The table below lists the maximum gap near the Fermi level and defect formation energy of 14 point defects in crystals that contain zinc, all calculated with PBE in ABINIT.

| crystal | crystal structure | defect | max. gap near the Fermi level (eV) | defect formation energy (eV) |
|---|---|---|---|---|
| ZnCd3Te4 | P3m1 | Cd-on-Zn antisite, cell of 32 atoms | 0.64 | −0.1 |
| Zn2Hg2SeS3 | Pmm2 | Se vacancy, cell of 31 atoms | 1.04 | 1.5 |
| ZnSiH6 | Imma | Si vacancy, cell of 31 atoms | 1.46 | −0.2 |
| MgZnO2 | R-3m | O interstitial, −1.6% biaxial strain in the (0001) plane, cell of 29 atoms | 2.68 | 2.4 |
| MgZn3Cd2O6 | P3m1 | Mg-on-Zn antisite (site 2 of 3), cell of 36 atoms | 0.42 | −2.4 |
| Mg2Zn3Te4Se | R3m | Mg vacancy (next to 4 Te), cell of 29 atoms | 0.63 | 3.3 |
| ZnAl2S4 | spinel | Al vacancy, cell of 27 atoms | 2.07 | 6.2 |
| MgZnSn2O6 | R3 | Mg-on-Zn antisite, cell of 40 atoms | 1.98 | −2.8 |
| ZnGeN2 | R-3m | Ge-on-Zn antisite, cell of 28 atoms | 0.42 | 1.2 |
| MgZnCd2Te4 | Cm | Cd-on-Mg antisite, cell of 32 atoms | 0.94 | 0.8 |
| Zn3CS | R32 | C interstitial, cell of 31 atoms | 0.66 | 1.6 |
| ZnO | zinc blende | Li interstitial, cell of 33 atoms | 0.61 | −0.5 |
| Zn5CdSe2S4 | P3m1 | Se vacancy (next to 4 Zn), cell of 35 atoms | 1.19 | 3.4 |
| Mg2ZnCdO4 | Cm | O vacancy (site 6 of 8), cell of 31 atoms | 0.25 | 4.7 |

The maximum gap near the Fermi level does not follow the defect formation energy in any recognisable pattern across this set. Looking at the maximum gap near the Fermi level, the values span from 0.25 eV for the O vacancy in Mg2ZnCdO4 to 2.68 eV for the O interstitial in MgZnO2. Each defect is neutral, and its energy is computed for atoms exchanged with the pure elements.